### Table of crystals that contain nitrogen with computed minimum direct gaps

We computed minimum direct gaps with GLLB-SC in GPAW for 14 crystals that contain nitrogen, and the table gives the results. The crystal structures had been relaxed beforehand, using PBE. Unlike the other columns, the mean atomic mass needs no calculation, since the formula fixes it.

<table>
<tr><th>crystal</th><th>mean atomic mass (u)</th><th>minimum direct gap (eV)</th></tr>
<tr><td>Hf2GeN4 (P2_1/m)</td><td>69.4</td><td>3.0</td></tr>
<tr><td>Sn3N4 (I-43d)</td><td>58.9</td><td>1.0</td></tr>
<tr><td>GeSn5N8 (Pm)</td><td>55.6</td><td>1.2</td></tr>
<tr><td>Zr2SnN4 (Imma)</td><td>51.0</td><td>3.0</td></tr>
<tr><td>HfGe5N8 (F-43m)</td><td>46.7</td><td>2.5</td></tr>
<tr><td>Sc2InN3 (P-3m1)</td><td>41.1</td><td>2.5</td></tr>
<tr><td>Ge3N4 (Fd-3m)</td><td>39.1</td><td>3.0</td></tr>
<tr><td>MgGeN2 (R-3m)</td><td>31.2</td><td>4.2</td></tr>
<tr><td>ScAlGaN3 (Imm2)</td><td>30.6</td><td>3.6</td></tr>
<tr><td>ZnSiN2 (Pna2_1)</td><td>30.4</td><td>5.2</td></tr>
<tr><td>Al5GaN6 (Cm)</td><td>24.1</td><td>5.5</td></tr>
<tr><td>Mg3Al2N4 (C2/c)</td><td>20.3</td><td>4.8</td></tr>
<tr><td>Si3N4 (P31c)</td><td>20.0</td><td>7.4</td></tr>
<tr><td>SiC2N4 (Cc)</td><td>15.4</td><td>3.3</td></tr>
</table>

For the minimum direct gap, the extremes are Si3N4 (7.4 eV) and Sn3N4 (1.0 eV). If you compare crystals two at a time, the one with the higher mean atomic mass mostly has the smaller minimum direct gap. The tendency does not hold for ZnSiN2 and SiC2N4. The mean atomic mass is 30.4 u for ZnSiN2 and 15.4 u for SiC2N4, while the minimum direct gap is 5.2 eV and 3.3 eV respectively, so the minimum direct gap of ZnSiN2 is larger. The same thing happens with Hf2GeN4 and HfGe5N8. Here Hf2GeN4 has the higher mean atomic mass, 69.4 u against 46.7 u, yet its minimum direct gap is larger: 3.0 eV for Hf2GeN4 and 2.5 eV for HfGe5N8. For Mg3Al2N4 the mean atomic mass is 20.3 u, for Si3N4 it is 20.0 u, which is nearly the same. The minimum direct gap, however, is 4.8 eV for Mg3Al2N4 and 7.4 eV for Si3N4. The 3 crystals that contain tin have a mean minimum direct gap of 1.7 eV, and the others one of 4.1 eV.